Computed values of formation energy, volume per atom and band gap for crystals that contain sulfur

Calculated values of formation energy, volume per atom and band gap are given below for 8 crystals that contain sulfur. All were obtained with N12 using VASP.

\begin{tabular}{lrrrr}
\hline
crystal & structure & formation energy (eV/atom) & volume per atom (Å³) & band gap (eV) \\
\hline
Ba2SO & Pmma & -2.07 & 25.375 & 1.475 \\
BaS2 & Immm & -1.32 & 29.635 & 1.157 \\
SrS2 & Immm & -1.22 & 25.826 & 0.759 \\
CaS2 & Immm & -1.15 & 22.602 & 0.308 \\
InCuSeS & P-4 & -0.40 & 22.478 & 0.195 \\
InCuSeS & I2\_12\_12\_1 & -0.40 & 22.475 & 0.189 \\
Cu2HgSbS4 & I-42m & -0.11 & 21.570 & 0.000 \\
Pb2SO & Pmma & -0.53 & 21.294 & 0.000 \\
\hline
\end{tabular}

Along CaS2 0.308 eV, SrS2 0.759 eV, BaS2 1.157 eV, where only one element changes down a group of the periodic table, the band gap increases steadily. The band gap is mostly larger where the volume per atom is larger. An exception is formed by BaS2 and Ba2SO: the volume per atom of BaS2 (29.635 Å³) is larger than that of Ba2SO (25.375 Å³), yet its band gap (1.157 eV) is smaller than that of Ba2SO (1.475 eV). Some of these crystals exist only on paper, and calculations of this kind do not show whether all of them can be made.